### Effective electron mass and band gap for crystals that contain selenium, as calculated

For 7 crystals that contain selenium, the table gives the effective electron mass and band gap. These are calculated values, obtained with SCAN in VASP. The atomic positions and cell shapes come from an earlier relaxation with PBEsol. Note the difference in origin: the mean atomic mass follows from the formula, while the other values were calculated.

```
crystal   structure  electron mass (mₑ)  mean atomic mass (u)  band gap (eV)
GePbTeSe        R3m                0.15                 121.6          0.557
Cd4Te3Se      P-43m                0.08                 113.9          0.885
Cd4TeSe3      P-43m                0.08                 101.8          0.844
NaSbTeSe        R3m                0.16                  87.8          0.984
ZnIn2Se4       Aem2                0.13                  87.3          1.321
ZnGa2Se4        I-4                0.16                  74.4          1.939
KAlSe2         C2/c                0.27                  56.0          3.320
```

In most of the table, the band gap falls as the mean atomic mass rises, so that a higher mean atomic mass tends to come with a smaller band gap. Cd4Te3Se and Cd4TeSe3 go against the tendency. Although the mean atomic mass of Cd4Te3Se is higher (113.9 u versus 101.8 u), its band gap is larger than that of Cd4TeSe3 (0.885 eV versus 0.844 eV). Averaged over the 4 crystals that contain tellurium, the band gap is 0.818 eV, compared with 2.193 eV for the remaining crystals. The band gap is largest for KAlSe2, at 3.320 eV, and smallest for GePbTeSe, at 0.557 eV.